For 12 crystals of space group P4/mmm, the table gives the band gaps as we calculate them with PBE+U, using SIESTA. The crystal structures come from an earlier relaxation with PBEsol. We take the mean atomic mass from the formula, not from the calculations.

| crystal | mean atomic mass (u) | band gap (eV) |
|---|---|---|
| KLaSn2O6 | 51.1 | 1.338 |
| ZrTiSn2O6 | 47.3 | 1.602 |
| HfTiO4 | 48.4 | 1.900 |
| Sr2ZrTiO6 | 41.0 | 2.162 |
| TiSnPb2O6 | 67.7 | 2.171 |
| Sr2TiSnO6 | 43.8 | 2.267 |
| BaTi2PbO6 | 53.6 | 2.276 |
| Ba2ZrHfO6 | 64.0 | 3.317 |
| BaZr2PbO6 | 62.3 | 3.347 |
| BaHf2PbO6 | 79.8 | 3.396 |
| BaSrHf2O6 | 67.8 | 3.623 |
| SrCaHf2O6 | 58.1 | 3.678 |

SrCaHf2O6 has the largest band gap in the table, 3.678 eV, and KLaSn2O6 has the smallest band gap, 1.338 eV. Crystals with a larger band gap mostly have a higher mean atomic mass as well.

The tendency does not hold for Sr2ZrTiO6 and KLaSn2O6. Although Sr2ZrTiO6 has the larger band gap of the two, 2.162 eV against 1.338 eV, its mean atomic mass of 41.0 u is lower than the 51.1 u of KLaSn2O6. With one element moving down its group, the band gap rises each time, as the series BaTi2PbO6 2.276 eV, BaZr2PbO6 3.347 eV, BaHf2PbO6 3.396 eV shows. For the remaining crystals the mean band gap is 2.962 eV, while for the 4 that contain tin it is 1.845 eV. BaZr2PbO6 and BaHf2PbO6 have nearly the same band gap (3.347 eV and 3.396 eV), but clearly different values of mean atomic mass: 62.3 u and 79.8 u.